## Density of states near the Fermi level and maximum atomic spin moment calculated for point defects in crystals that contain nickel

For 16 point defects in crystals that contain nickel, the density of states near the Fermi level and maximum atomic spin moment were calculated with LDA using VASP 6.6.1, and the results are collected in the table. All structures used here had first been relaxed with PBEsol.

| crystal | crystal structure | defect | DOS within 0.4 eV of the Fermi level (states/eV per atom) | max. spin moment of an atom (μB) |
|---|---|---|---|---|
| NiAg2O2 | R-3m | 25% N | 0.368 | 0.2 |
| Mn2CoNiP2 | P2_1/m | 12.5% Fe | 0.720 | 2.3 |
| MnFe2NiB2 | Fmm2 | Cu-doped, cell of 36 atoms | 0.898 | 1.9 |
| NbCo2Ni | P4/mmm | 25% Zr | 0.903 | 0.4 |
| Fe3CoNi4Pd4 | Pmm2 | 16.7% Mn | 1.016 | 3.0 |
| Fe2Co3Ni3 | P-4m2 | 16.7% Pd | 1.039 | 2.7 |
| FeNi3 | Cu3Au type | Hf-doped, cell of 32 atoms | 1.045 | 2.7 |
| Fe2Ni3Pt3 | Pmm2 | 16.7% Pd | 1.046 | 2.9 |
| Fe4CoNi2Pt | P4/mmm | Ga-doped, cell of 32 atoms | 1.061 | 2.4 |
| Fe3Co2Ni | P4/mmm | Ni vacancy, cell of 23 atoms | 1.087 | 2.6 |
| MnFe3Ni12 | P4/mmm | close pair of Co dopants, cell of 16 atoms | 1.098 | 2.7 |
| Ti3Ni13 | P-6m2 | 16.7% V | 1.139 | 0.1 |
| MnFe2Co4Ni5 | Pmmm | 25% Cu | 1.167 | 2.6 |
| InNi3 | Cu3Au type | Ga-doped, cell of 32 atoms | 1.214 | 0.2 |
| FeNi | R-3m | Ni-on-Fe antisite, cell of 32 atoms | 1.268 | 2.3 |
| Ni | fcc | Ta-doped, cell of 27 atoms | 1.560 | 0.5 |

- In this table, the density of states near the Fermi level and the maximum atomic spin moment showed no clear relation.
- Of the crystals in the table, Ta-doped Ni had the highest density of states near the Fermi level, at 1.560 states/eV per atom, and NiAg2O2 with 25% N the lowest density of states near the Fermi level, at 0.368 states/eV per atom.
- Cu-doped MnFe2NiB2 and NbCo2Ni with 25% Zr had nearly the same density of states near the Fermi level (0.898 states/eV per atom and 0.903 states/eV per atom) but a clearly different maximum atomic spin moment: 1.9 μB against 0.4 μB.